### Calculated values of net spin moment per atom and band gap on the k-point mesh across crystals of four elements

We compute the net spin moment per atom and band gap on the k-point mesh of 7 crystals of four elements with r2SCAN, using VASP, and collect the results in the table below. Before computing these values, we optimize the structures with PBE+U. Zero stands for any gap under 0.1 eV. The mean atomic mass does not come from the calculations but follows directly from the formula.

```
crystal      structure  net moment per atom (μB)  mean atomic mass (u)  gap on the k-point mesh (eV)
SrFeCuF6         P-31c                       0.6                  35.7                           0.0
Cs2Mn3GeF12       R-3m                       0.3                  40.6                           1.9
K4MnZn3F12        R-3m                       0.2                  31.8                           2.7
Rb2NiCuF6        Fm-3m                       0.1                  40.7                           0.0
Ca3LiVO6          R-3c                       0.0                  24.9                           2.0
RbNa2Ni3F9    P6_3/mmc                       0.0                  31.9                           3.1
Cs2MnZnF6       P4/mmm                       0.0                  50.0                           3.3
```

The band gap on the k-point mesh and the net spin moment per atom run in opposite directions: where the band gap on the k-point mesh is larger, the net spin moment per atom is usually smaller. Compared with Rb2NiCuF6, Cs2Mn3GeF12 has a larger band gap on the k-point mesh (1.9 eV against 0.0 eV), yet a larger net spin moment per atom (0.3 μB against 0.1 μB), contrary to the trend.